**Calculated mean nearest-neighbour distance, band gap and density of states near the Fermi level for films with (110) faces**

The following table contains calculated values: the mean nearest-neighbour distance, band gap and density of states near the Fermi level of 15 films with (110) faces, obtained with r2SCAN in VASP.

\begin{tabular}{lrrrrr}
\hline
crystal & crystal structure & film & mean nearest-neighbour distance (Å) & band gap (eV) & DOS within 0.2 eV of the Fermi level (states/eV per atom) \\
\hline
HfTiCN(110) & P4/mmm & 8.8 Å & 2.13 & 0.0 & 0.217 \\
SrCaN(110) & P2/m & 12.6 Å & 2.42 & 0.0 & 0.338 \\
Al2RhIr(110) & P4/mmm & 10.5 Å & 2.54 & 0.0 & 0.348 \\
Mo6C5(110) & C2/m & 13.2 Å & 2.04 & 0.0 & 0.405 \\
AlGaNi2(110) & Heusler & 6.1 Å & 2.44 & 0.0 & 0.501 \\
LiHg(110) & CsCl type & 4.6 Å & 2.90 & 0.0 & 0.574 \\
TiVCN(110) & P4/mmm & 10.4 Å & 2.03 & 0.0 & 0.582 \\
GaFe(110) & CsCl type & 10.2 Å & 2.54 & 0.0 & 0.614 \\
NiCu2Ag(110) & P4mm & 5.7 Å & 2.45 & 0.0 & 0.646 \\
W6Mo(110) & C2/m & 8.7 Å & 2.63 & 0.0 & 0.719 \\
YAg(110) & CsCl type & 7.6 Å & 3.06 & 0.0 & 0.875 \\
SrCd(110) & CsCl type & 11.2 Å & 3.37 & 0.0 & 0.886 \\
Ti2AlCu(110) & Pmmm & 9.2 Å & 2.65 & 0.0 & 1.016 \\
Ra(110) & bcc & 17.9 Å & 4.51 & 0.0 & 1.065 \\
Zr2Cu(110) & I4/mmm & 6.8 Å & 2.74 & 0.0 & 1.250 \\
\hline
\end{tabular}

The largest mean nearest-neighbour distance is found for Ra(110) and the smallest for TiVCN(110). In general, a larger mean nearest-neighbour distance goes together with a higher density of states near the Fermi level. Al2RhIr(110) and TiVCN(110) form an exception: with mean nearest-neighbour distance values of 2.54 Å and 2.03 Å, the density of states near the Fermi level of Al2RhIr(110) (0.348 states/eV per atom) is lower than that of TiVCN(110) (0.582 states/eV per atom).